## Table of maximum zone-centre phonon frequency without LO shift, density and mean nearest-neighbour distance for crystals of space group Pmm2

Below are calculated maximum zone-centre phonon frequency without LO shift, density and mean nearest-neighbour distance for 10 crystals of space group Pmm2. Method: CHGNet 0.3.0, program: the chgnet package.

| crystal | max. phonon at Γ, no LO shift (cm⁻¹) | density (g/cm³) | mean nearest-neighbour distance (Å) |
|---|---|---|---|
| W3MoO12 | 1022.60 | 6.015 | 1.8698 |
| MoTe3O12 | 879.09 | 4.891 | 1.9031 |
| WSnO5 | 800.00 | 6.878 | 1.9130 |
| Hf11VO24 | 730.03 | 9.796 | 2.0207 |
| Zr2HfSiO8 | 704.98 | 6.436 | 1.9860 |
| HfNb3O8 | 596.69 | 7.235 | 2.0429 |
| Zr2HfMoO8 | 589.82 | 7.080 | 2.0832 |
| Zr2HfNbO8 | 577.16 | 7.028 | 2.0736 |
| Ga4SbAs3 | 143.35 | 5.147 | 2.5195 |
| SnPbTe2 | 65.62 | 6.968 | 3.1333 |

Crystals with a larger mean nearest-neighbour distance mostly have a lower maximum zone-centre phonon frequency without LO shift, though not in every case. Compare Hf11VO24 and Zr2HfSiO8: Hf11VO24 has a mean nearest-neighbour distance of 2.0207 Å and Zr2HfSiO8 one of 1.9860 Å, so Hf11VO24 has the larger mean nearest-neighbour distance. Its maximum zone-centre phonon frequency without LO shift is higher, though: 730.03 cm⁻¹ for Hf11VO24, 704.98 cm⁻¹ for Zr2HfSiO8. These results don't show whether each crystal can be made. Some have only been described on paper.